Calculated lattice parameter c and electronic permittivity of crystals of space group Cm

The table below lists the lattice parameter c and electronic permittivity of 9 crystals of space group Cm, all calculated with PBE in Quantum ESPRESSO.

| crystal | c (Å) | electronic relative permittivity |
|---|---|---|
| NaSiGeN3 | 5.0521 | 4.6 |
| LiSiGeN3 | 4.9582 | 4.7 |
| Al4AsP3 | 6.8103 | 8.5 |
| AlB2N3 | 7.0574 | 4.8 |
| AlBN2 | 4.9994 | 5.1 |
| NaLiSi2Ge2N6 | 5.0186 | 4.6 |
| Sc2AlGaN4 | 5.3527 | 8.7 |
| Al2SbP | 7.1428 | 10.4 |
| CsLiH4SO5 | 4.7978 | 2.4 |

There is a tendency here: the larger the lattice parameter c, the higher the electronic permittivity. It does not hold for every pair. Compared with AlBN2, NaSiGeN3 has the larger lattice parameter c (5.0521 Å against 4.9994 Å), yet its electronic permittivity of 4.6 is lower than the 5.1 of AlBN2. Among the crystals in the table, 5 contain aluminium. Their mean electronic permittivity is 7.5, whereas the mean for the others is 4.1.